The bulk modulus and Debye temperature of 16 crystals that contain bismuth are tabulated below. I obtained them from calculations with SevenNet-l3i5+D3(BJ), carried out in SevenNet. The mean atomic mass in the table is not a calculated result. It follows directly from the chemical formula.

```
crystal                mean atomic mass (u)  bulk modulus (GPa)  elastic Debye temperature (K)
ScBiO4 (I-4)                           53.0                10.0                         151.85
Hg3BiSbS2Cl8 (Cm)                      85.3                28.5                         149.25
LiBiSCl2 (Cmcm)                        63.8                32.6                         222.56
Bi2Sb4Te8Se (Cm)                      133.7                37.7                         160.27
NaBiSe2 (R-3m)                         97.5                38.8                         196.42
Li9Bi2Sb (Immm)                        50.2                44.2                         247.94
Mg3Bi2 (P-3m1)                         98.2                46.5                         143.93
Al4BiAs3 (P3m1)                        67.7                60.0                         256.54
NaBiO3 (R-3c)                          56.0               103.0                         333.97
TaBi2SbO8 (P2/c)                       70.7               113.7                         289.12
TaBi2AsO8 (P2/c)                       66.8               119.5                         295.79
TaNbBi2O8 (P2/c)                       68.3               124.8                         284.64
AlGaBi2O6 (R3)                         61.1               132.4                         409.29
HfRhBi (half-Heusler)                 163.5               144.9                         201.84
GeSn3Bi4O14 (R-3m)                     67.7               174.2                         399.46
GeSnBi2O7 (Imma)                       65.6               180.5                         407.51
```

Sorting the table by Debye temperature puts most crystals in a similar order by bulk modulus, so a higher Debye temperature usually means a higher bulk modulus. One exception is NaBiO3: its Debye temperature is higher than that of HfRhBi (333.97 K against 201.84 K), yet its bulk modulus is lower (103.0 GPa against 144.9 GPa). Some of these crystals exist only on paper, and calculations like these do not show which of them can be made.